### Elastic constant C12 and volume per atom of crystals of space group P3m1

11 crystals of space group P3m1. Columns: elastic constant C12 and volume per atom. Values calculated with SevenNet-l3i5, run in SevenNet.

| crystal | C12 (GPa) | volume per atom (Å³) |
|---|---|---|
| Al2WMoN4 | 133 | 11.5 |
| TiAlCo8Mo2 | 172 | 12.1 |
| Mg3Zn2CdO6 | 91 | 13.0 |
| CoCuRhIr | 192 | 13.1 |
| Al6CoRu3 | 107 | 15.1 |
| YGaN2 | 86 | 15.2 |
| Zn2Cd2SeS3 | 45 | 24.0 |
| MgCd2SeS2 | 38 | 26.4 |
| Cd5PbSe3S3 | 37 | 29.6 |
| Zn5SnTe6 | 34 | 31.6 |
| ZnCd2HgTe4 | 30 | 34.9 |

In most rows a higher elastic constant C12 goes with a smaller volume per atom. CoCuRhIr vs Al2WMoN4: the elastic constant C12 of CoCuRhIr is higher (192 GPa vs 133 GPa), its volume per atom larger (13.1 Å³ vs 11.5 Å³). Contrary to the trend. Averaged over the 3 crystals that contain cobalt, the elastic constant C12 is 157 GPa. Over the rest it is 62 GPa. The highest elastic constant C12 belongs to CoCuRhIr (192 GPa) and the lowest to ZnCd2HgTe4 (30 GPa).